Table of volume per atom, density and density of states near the Fermi level for crystals of four elements

The table below lists the volume per atom, density and density of states near the Fermi level of 16 crystals of four elements. All values were calculated with PBE in VASP 6.6.1.

| crystal | structure | volume per atom (Å³) | density (g/cm³) | DOS within 0.2 eV of the Fermi level (states/eV per atom) |
|---|---|---|---|---|
| Ga3InSb3N | R3m | 25.9 | 5.64 | 0.43 |
| Sc2AlGaP4 | P4/mmm | 18.2 | 3.54 | 0.27 |
| NbMn2AlS6 | R3 | 18.1 | 3.87 | 0.33 |
| Zr4HfP3C2 | R-3m | 16.1 | 6.79 | 0.35 |
| SrCo2CO | Fmmm | 15.8 | 4.90 | 0.45 |
| Hf2TiNiSi4 | Pm | 15.4 | 7.75 | 0.53 |
| TaNiSi2Ge2 | F222 | 15.0 | 8.16 | 0.61 |
| HfTiNi2Si4 | Pm | 14.4 | 6.58 | 0.57 |
| V2NiPt3Si2 | Pm | 14.1 | 11.77 | 0.78 |
| Sr2ZrRuO6 | Pmm2 | 13.6 | 5.68 | 0.25 |
| TaWBC | P-6m2 | 13.2 | 12.15 | 0.43 |
| Sr2ZnOsO6 | P4/mmm | 13.1 | 6.70 | 0.61 |
| ZrHf2CN2 | P-3m1 | 12.1 | 11.14 | 0.28 |
| TaCo3Ni3Mo | Pm | 11.9 | 10.99 | 0.72 |
| NbMoCN | R3m | 10.9 | 8.19 | 0.39 |
| TaWMoN3 | P3m1 | 10.5 | 13.22 | 0.50 |

The volume per atom ranges from 10.5 Å³ for TaWMoN3 to 25.9 Å³ for Ga3InSb3N. Where the volume per atom is larger, the density is usually lower. The tendency does not hold for Hf2TiNiSi4 and Sr2ZrRuO6. Although the volume per atom is larger for Hf2TiNiSi4, at 15.4 Å³ compared with 13.6 Å³, its density of 7.75 g/cm³ is higher than the 5.68 g/cm³ of Sr2ZrRuO6. A larger volume per atom would by itself make Hf2TiNiSi4 less dense than Sr2ZrRuO6. The atoms of Hf2TiNiSi4 are, however, heavier on average. The mean atomic mass is 72.0 u for Hf2TiNiSi4 and 46.4 u for Sr2ZrRuO6. This is why Hf2TiNiSi4 is the denser crystal. A mean volume per atom of 11.1 Å³ holds for the 3 crystals that contain molybdenum. The rest have a mean of 15.8 Å³. TaWBC and Sr2ZnOsO6 match closely in volume per atom, at 13.2 Å³ and 13.1 Å³ respectively. Their densities, 12.15 g/cm³ and 6.70 g/cm³, do not.

Measured volumes are usually slightly smaller than those from PBE. Measured densities are correspondingly slightly higher.